### Density of states near the Fermi level and work function across films with (001) faces

The table lists the density of states near the Fermi level and work function of 13 films with (001) faces, calculated with r2SCAN in VASP. All structures were relaxed with PBEsol before these calculations.

\begin{tabular}{lrrrr}
\hline
crystal & crystal structure & film & DOS within 0.2 eV of the Fermi level (states/eV per atom) & work function (eV) \\
\hline
Ni5Pd(001) & P2/m & 12.2 Å & 1.199 & 4.808 \\
Ta3Si2Ge4(001) & C222 & 6.7 Å & 0.927 & 4.265 \\
Ta(001) & bcc & 14.8 Å & 0.913 & 3.806 \\
NiS(001) & rock salt & 14.0 Å & 0.765 & 5.318 \\
FeCo(001) & P2/c & 3.4 Å & 0.717 & 4.216 \\
TiSiGe(001) & P2/c & 4.3 Å & 0.698 & 3.867 \\
Cr2WB3(001) & – & 9 Å, W at the surface & 0.693 & 4.340 \\
Pd4Se(001) & P-42\_1c & 8.5 Å & 0.662 & 4.756 \\
HfMnAu(001) & – & 12 Å, Mn at the surface & 0.502 & 3.630 \\
Ti2FeS4(001) & C2/m & 15.2 Å & 0.441 & 5.071 \\
TiMoSi4(001) & P2/c & 11.8 Å & 0.429 & 4.840 \\
NiPdSi2(001) & P2\_1/m & 11.7 Å & 0.383 & 4.621 \\
NiRuGe2(001) & P2\_1/m & 18.9 Å & 0.367 & 4.587 \\
\hline
\end{tabular}

Across these crystals, the density of states near the Fermi level does not follow the work function in any clear way. Of all entries, Ni5Pd(001) reaches the highest density of states near the Fermi level (1.199 states/eV per atom), while NiRuGe2(001) stays at the lowest (0.367 states/eV per atom). The work function barely separates Ni5Pd(001) (4.808 eV) from TiMoSi4(001) (4.840 eV), while the density of states near the Fermi level does: 1.199 states/eV per atom against 0.429 states/eV per atom.